# Calculated maximum atomic spin moment and gap between filled and empty levels, point defects in crystals that contain barium

Calculations with optB88-vdW in SIESTA gave the maximum atomic spin moment and gap between filled and empty levels of 8 point defects in crystals that contain barium, which are listed in the table. All crystal structures came from an earlier relaxation with PBEsol.

| crystal | crystal structure | defect | max. spin moment of an atom (μB) | gap between filled and empty levels (eV) |
|---|---|---|---|---|
| Ba3ZrTi2O9 | Cmm2 | N-doped, cell of 30 atoms | 0.63 | 0.580 |
| BaHCl | P4/nmm | Cl vacancy, cell of 23 atoms | 0.18 | 0.474 |
| BaB2S4 | Cc | B vacancy (3-fold site), cell of 27 atoms | 0.45 | 0.368 |
| BaLa2MnS5 | I4/mcm | Lu-doped, cell of 36 atoms | 3.93 | 0.225 |
| BaZrO3 | cubic perovskite | V-doped, cell of 40 atoms | 0.88 | 0.183 |
| Ba2Hf7O16 | R-3 | Hf vacancy (6-fold site), cell of 24 atoms | 0.51 | 0.000 |
| BaNiO3 | P6_3mc | Ag-doped, cell of 30 atoms | 0.28 | 0.000 |
| BaO2 | I4/mmm | Ba vacancy, cell of 23 atoms | 0.19 | 0.000 |

Knowing the gap between filled and empty levels of a crystal here gave no clear indication of its maximum atomic spin moment.